Table of lattice parameter c and net spin moment per atom outside the frozen 4f shells for crystals of space group P-6 that contain arsenic

VASP 6.6.1 was used with PBE to calculate the lattice parameter c and net spin moment per atom outside the frozen 4f shells of 15 crystals of space group P-6 that contain arsenic. The table gives the results.

\begin{tabular}{lrr}
\hline
crystal & c (Å) & net moment per atom, without frozen 4f (μB) \\
\hline
Ho2Ni12As7 & 3.827 & 0.0 \\
Dy2Ti3Ni9As7 & 3.811 & 0.0 \\
Nd2Ni12As7 & 3.895 & 0.0 \\
Er2Ni12As7 & 3.820 & 0.0 \\
PrNdNi12As7 & 3.902 & 0.0 \\
Tb2Ni12As7 & 3.843 & 0.0 \\
Nd2Fe12As4P3 & 3.728 & 0.1 \\
Dy2Fe3Ni9As7 & 3.815 & 0.1 \\
Li9Tb2Co3As7 & 3.842 & 0.1 \\
Tb2Fe9Ni3As7 & 3.769 & 0.2 \\
Nd2Fe3Ni9As7 & 3.896 & 0.3 \\
Nd2Co12As3P4 & 3.744 & 0.3 \\
Tm2Cr3Ir9As7 & 3.914 & 0.3 \\
Dy5Mn9As7 & 3.921 & 1.0 \\
SmErMn12As7 & 3.654 & 1.3 \\
\hline
\end{tabular}

The net spin moment per atom outside the frozen 4f shells and the lattice parameter c are not clearly related here. Dy5Mn9As7 has the largest lattice parameter c in the table, at 3.921 Å. SmErMn12As7 has the smallest, at 3.654 Å.